## Table of volume per atom, minimum optical phonon frequency, band gap and transverse speed of sound for crystals of space group Cmmm that contain nitrogen

Below are 6 crystals of space group Cmmm that contain nitrogen with their volume per atom, minimum optical phonon frequency, band gap and transverse speed of sound. The values come from calculations with PBE, run in VASP 6.6.1.

```
crystal,volume per atom (Å³),min. optical phonon at Γ (cm⁻¹),band gap (eV),transverse speed of sound (km/s)
Sc5InN6,11.80,145.3,0.4,5.3
Sc2AlInN4,11.18,132.3,0.9,5.0
YAl3N4,10.13,129.9,1.8,5.4
Nb4CN3,10.95,96.3,0.0,4.3
V4CN3,8.83,82.8,0.0,5.2
Hf4CN,15.93,44.9,0.0,2.8
```

The transverse speed of sound ranges from 2.8 km/s for Hf4CN to 5.4 km/s for YAl3N4. The band gap and the transverse speed of sound tend to rise together. A larger band gap mostly goes with a higher transverse speed of sound. One exception is Sc2AlInN4. It has a larger band gap than Sc5InN6 (0.9 eV against 0.4 eV), but a lower transverse speed of sound (5.0 km/s against 5.3 km/s). Among the crystals, 3 contain carbon. On average, their transverse speed of sound is 4.1 km/s. The remaining crystals average 5.2 km/s. With PBE, band gaps usually come out smaller than measured.